### Mean nearest-neighbour distance, bulk modulus and Young's modulus of crystals that contain germanium

This table gives 16 crystals that contain germanium with their mean nearest-neighbour distance, bulk modulus and Young's modulus, calculated in the unnamed plane-wave code with r2SCAN.

```
crystal              structure  mean nearest-neighbour distance (Å)  bulk modulus (GPa)  Young's modulus (GPa)
WSiGe                   P4/nmm                               2.5900              207.95                  417.9
GeC                       P3m1                               1.9761              189.93                  380.0
GeO2                  P4_2/mnm                               1.8771              251.48                  372.4
BaSrGe2O6               P4/mmm                               2.0761              180.66                  311.7
NbGe2                   I4/mmm                               2.7700              151.11                  293.3
Hf6Ta2Si2GeC                C2                               2.6236              170.35                  288.8
Fe6Ge2C                  P-62m                               2.2515              189.56                  201.9
ScGa11Ge6O30                P1                               1.8173              174.35                  182.3
TiNb2GeC4                 P3m1                               2.0418              184.37                  164.2
SiGe               zinc blende                               2.4013               84.28                  152.9
Si7Ge8Sn                 F-43m                               2.4138               79.18                  141.2
Li8GeO6                 P6_3cm                               1.8769               81.52                  138.3
Si2GeSn                   Pmm2                               2.4545               72.64                  121.5
Zn2Ge             antifluorite                               2.5816               74.14                   59.2
Cu2GeSe3                    Cm                               2.3807               65.02                   48.5
RbGeI3        cubic perovskite                               3.1911               20.31                   30.1
```

The highest Young's modulus belongs to WSiGe (417.9 GPa), the lowest Young's modulus to RbGeI3 (30.1 GPa). On the whole, bulk modulus follows Young's modulus: the higher the Young's modulus, the higher the bulk modulus, with exceptions. Compare NbGe2 and TiNb2GeC4. NbGe2 has a higher Young's modulus (293.3 GPa vs 164.2 GPa), but its bulk modulus is lower: 151.11 GPa vs 184.37 GPa. A further exception is BaSrGe2O6 versus Fe6Ge2C. Despite the higher Young's modulus of BaSrGe2O6, 311.7 GPa against 201.9 GPa, its bulk modulus is lower, 180.66 GPa against 189.56 GPa.